We report here the elastic constant C11 and longitudinal speed of sound of 14 crystals that contain gallium. Each value comes from a PBE calculation run in VASP 6.6.1.

```
crystal,structure,C11 (GPa),longitudinal speed of sound (km/s)
Sc3GaSi,Pm-3m,168.8,5.94
AlGa2As3,I-4m2,123.8,5.05
Sc2GaN3,I4/mmm,390.6,8.59
AlGa2Sb3,I-4m2,89.8,4.17
ScGa3,Cu3Au type,125.8,4.48
GaIn2SbAs2,P-3m1,80.0,3.53
AlGaIn2P4,P-42m,104.1,5.50
AlGa4P5,I-4,135.2,6.28
GaInSb2,P3m1,70.5,3.58
AlGa3InSb5,R3m,79.9,3.89
AlGa4P5,I-4m2,153.4,6.29
Ga3AlAs4,P3m1,120.9,4.95
Y3GaN4,P-43m,141.4,5.72
Al3GaSb3As,R3m,96.2,4.62
```

The longitudinal speed of sound ranges from 3.53 km/s for GaIn2SbAs2 to 8.59 km/s for Sc2GaN3. The longitudinal speed of sound and the elastic constant C11 tend to rise together: a higher longitudinal speed of sound usually comes with a higher elastic constant C11. An exception is found in AlGaIn2P4 and ScGa3. The longitudinal speed of sound is 5.50 km/s for AlGaIn2P4 and 4.48 km/s for ScGa3, so AlGaIn2P4 has the higher longitudinal speed of sound, while its elastic constant C11, 104.1 GPa, is lower than that of ScGa3, 125.8 GPa. If the table is split into the 5 crystals that contain antimony and the remainder, the mean longitudinal speed of sound is 3.96 km/s in the first group and 5.87 km/s in the second.